## Point defects in crystals that contain niobium and their outward shift of the neighbours and maximum shift of a host atom

We calculated outward shift of the neighbours and maximum shift of a host atom for 11 point defects in crystals that contain niobium with MACE-MPA-0, using MACE, and put the results in the table below.

| crystal | crystal structure | defect | mean outward shift of neighbours (Å) | max. shift of a host atom (Å) |
|---|---|---|---|---|
| Lu2TaNbO8 | P2 | Ta-on-Lu antisite (site 1 of 2), cell of 24 atoms | -0.074 | 0.34 |
| LaNbSi2O8 | I-4m2 | O vacancy (site 2 of 2), cell of 35 atoms | -0.012 | 0.26 |
| TaNb3Sb4 | Pmm2 | Sb-on-Ta antisite, cell of 32 atoms | 0.097 | 0.19 |
| TaNbN2 | P-3m1 | Nb vacancy, cell of 35 atoms | 0.029 | 0.19 |
| Ta7Nb9 | Pm-3m | Ta vacancy (site 3 of 3), cell of 31 atoms | -0.095 | 0.10 |
| TiNbCN | P4/mmm | N-on-C antisite, cell of 32 atoms | 0.052 | 0.09 |
| NbMo | Cmmm | Mo vacancy, −1.5% biaxial strain in the (100) plane, cell of 31 atoms | -0.015 | 0.06 |
| TaNbC2 | P-6m2 | C vacancy (next to 2 Nb and 3 Ta), cell of 31 atoms | -0.032 | 0.05 |
| Nb3CN2 | P-6m2 | C vacancy, cell of 23 atoms | 0.024 | 0.05 |
| TiTa2NbC4 | R3m | Nb-on-Ta antisite (site 2 of 2), cell of 32 atoms | 0.018 | 0.02 |
| TiTaNbC3 | P2/m | Nb-on-Ta antisite, cell of 24 atoms | 0.014 | 0.02 |

If you try to line up maximum shift of a host atom against outward shift of the neighbours here, no pattern really shows up.